Point defects in crystals that contain calcium: defect formation energy and gap between filled and empty levels

The defect formation energy and gap between filled and empty levels given here for 8 point defects in crystals that contain calcium are results of PBE calculations carried out with Quantum ESPRESSO.

```
crystal,crystal structure,defect,defect formation energy (eV),gap between filled and empty levels (eV)
CaF2,fluorite,"Ca interstitial, cell of 25 atoms",16.22,0.9
CaSc2CO2,I4/mmm,"O vacancy, cell of 29 atoms",6.15,0.6
Ca3PCl3,Pm-3m,"P vacancy, cell of 27 atoms",4.30,0.0
CaPbB4C4,I422,"Ca interstitial, cell of 41 atoms",1.72,0.0
BaCa2PbO,P4/mmm,"Ba vacancy, cell of 29 atoms",1.60,0.0
SrCa3Hg2Sn2,P-4m2,"Sr-on-Ca antisite (site 2 of 3), cell of 32 atoms",-0.01,0.1
SrCaTeS,R3m,"S-on-Te antisite, cell of 28 atoms",-0.78,1.7
CaV2O6,C2/m,"Ca interstitial, cell of 28 atoms",-3.26,0.0
```

No systematic connection between the gap between filled and empty levels and the defect formation energy can be made out from the values listed. Only neutral defects are considered, and the pure elements serve as the source and sink of the exchanged atoms.